# Results for crystals of two elements: mean nearest-neighbour distance, Poisson's ratio and longitudinal speed of sound

The table lists the mean nearest-neighbour distance, Poisson's ratio and longitudinal speed of sound of 15 crystals of two elements. I calculated all values with r2SCAN in VASP.

| crystal | structure | mean nearest-neighbour distance (Å) | Poisson's ratio | longitudinal speed of sound (km/s) |
|---|---|---|---|---|
| MoSi2 | I4/mmm | 2.59 | 0.1557 | 8.7 |
| Si7Ge | Amm2 | 2.36 | 0.2097 | 8.2 |
| MgH2 | rutile | 1.93 | 0.2122 | 8.5 |
| WMo | CsCl type | 2.73 | 0.2917 | 5.8 |
| CdSe | rock salt | 2.85 | 0.2982 | 4.1 |
| MgH2 | Pnma | 1.98 | 0.3086 | 7.5 |
| CoSe | rock salt | 2.46 | 0.3107 | 5.2 |
| ScNi | CsCl type | 2.73 | 0.3169 | 5.7 |
| LaPd3 | Cu3Au type | 2.97 | 0.3205 | 4.2 |
| CaCd3 | Cu3Au type | 3.26 | 0.3221 | 3.2 |
| WSe3 | ReO3 type | 2.45 | 0.3239 | 4.7 |
| Pd3Ir | Cu3Au type | 2.75 | 0.3258 | 5.0 |
| Pt3Sn | Cu3Au type | 2.85 | 0.3642 | 4.2 |
| NbW | CsCl type | 2.80 | 0.3652 | 5.0 |
| CdSe | zinc blende | 2.66 | 0.3675 | 3.6 |

Crystals with a higher Poisson's ratio mostly have a lower longitudinal speed of sound. Against this trend, Pd3Ir has a longitudinal speed of sound of 5.0 km/s, which is higher than the 4.1 km/s of CdSe (rock salt), although its Poisson's ratio of 0.3258 is higher than the 0.2982 of CdSe (rock salt).